Below are the outward shift of the neighbours and maximum shift of a host atom of 14 point defects in crystals that contain aluminium. All values come from PET-OMat-S+D3(BJ) calculations run in UPET 0.3.1.

```
crystal      crystal structure                                                      defect  mean outward shift of neighbours (Å)  max. shift of a host atom (Å)
Al3InN4                     Cm                   N vacancy (site 3 of 4), cell of 31 atoms                                   0.0                           0.23
AlInSe2                     Cm           Al-on-In antisite (site 1 of 3), cell of 36 atoms                                  -0.2                           0.26
Al3InAs4                   R3m           In-on-Al antisite (site 3 of 3), cell of 32 atoms                                   0.1                           0.15
AlInAsP                   P3m1           In-on-P antisite (next to 4 In), cell of 36 atoms                                   0.2                           0.29
GaAlAs2                  P-4m2                                Ga vacancy, cell of 31 atoms                                  -0.3                           0.28
AlSbSe3                   P3m1                                Al vacancy, cell of 34 atoms                                   0.0                           0.17
AlInSbAs                  Pmm2                         Sb-on-Al antisite, cell of 32 atoms                                   0.2                           0.40
Al2InSb3                  Imm2                                In vacancy, cell of 29 atoms                                  -0.5                           0.64
Al2O3                      R3m                  Al vacancy (6-fold site), cell of 34 atoms                                   0.2                           0.25
GaAlP2                     R3m  Ga-on-P antisite (next to 3 Al and 1 Ga), cell of 28 atoms                                   0.1                           0.13
GaAlN2                   P-4m2                                 N vacancy, cell of 31 atoms                                   0.0                           0.09
Al4GaP5                   Imm2                  Al vacancy (site 1 of 2), cell of 29 atoms                                  -0.2                           0.20
Al2GaN3                   P3m1                   N vacancy (site 5 of 6), cell of 47 atoms                                   0.0                           0.03
Al2In4SbAs5                 Cm           Sb-on-As antisite (site 4 of 5), cell of 36 atoms                                   0.1                           0.16
```

Sorting by outward shift of the neighbours does not produce any recognizable order in the maximum shift of a host atom. Splitting the table, the 4 crystals that contain antimony give a mean maximum shift of a host atom of 0.34 Å and the others a mean of 0.19 Å.